For each of 8 crystals of space group Cc, the table lists the mean nearest-neighbour distance, minimum direct gap and density. These are computed values, obtained with PBEsol as implemented in Quantum ESPRESSO.

\begin{tabular}{lrrr}
\hline
crystal & mean nearest-neighbour distance (Å) & minimum direct gap (eV) & density (g/cm³) \\
\hline
Al2S3 & 2.23 & 2.830 & 2.346 \\
Ge2SiN4 & 1.78 & 2.680 & 5.075 \\
LiAgCS3 & 1.96 & 1.514 & 3.447 \\
SbNO & 1.95 & 1.672 & 4.170 \\
Ba2TiOF6 & 2.16 & 3.978 & 4.942 \\
SrGa2O4 & 1.93 & 2.935 & 4.819 \\
SiSe2 & 2.29 & 1.956 & 3.866 \\
Au2GeS3 & 2.28 & 0.273 & 7.255 \\
\hline
\end{tabular}

Knowing the density of a crystal in this table tells little about its mean nearest-neighbour distance. The density ranges from 2.346 g/cm³ for Al2S3 to 7.255 g/cm³ for Au2GeS3.